**Density of states near the Fermi level and maximum atomic spin moment across films that contain silicon**

The table lists the density of states near the Fermi level and maximum atomic spin moment of 7 films that contain silicon, calculated with r2SCAN in the unnamed plane-wave code. Prior to these calculations, all structures were relaxed using PBEsol.

| crystal | crystal structure | film | DOS within 0.2 eV of the Fermi level (states/eV per atom) | max. spin moment of an atom (μB) |
|---|---|---|---|---|
| CoRuSiGe(100) | – | 14 Å, Ge at the surface | 0.4 | 1.0 |
| MnCoRhSi(110) | – | 8 Å, Rh at the surface | 0.4 | 3.8 |
| Co5Si3Ge2(101) | P4/mmm | 10.8 Å | 0.4 | 1.2 |
| Co3Ru3Si3Ge2Pb(100) | – | 14 Å, Pb at the surface | 0.5 | 1.0 |
| YMnSi(100) | P4/nmm | 9.7 Å | 0.6 | 2.9 |
| MnFeCoSi(110) | – | 8 Å, Fe at the surface | 0.7 | 3.3 |
| FeMoSi2(001) | P2_1 | 4.7 Å | 0.8 | 2.3 |

Comparing density of states near the Fermi level with maximum atomic spin moment across the table reveals no clear trend. For the 3 crystals that contain germanium, the maximum atomic spin moment averages 1.1 μB. The remaining crystals average 3.1 μB.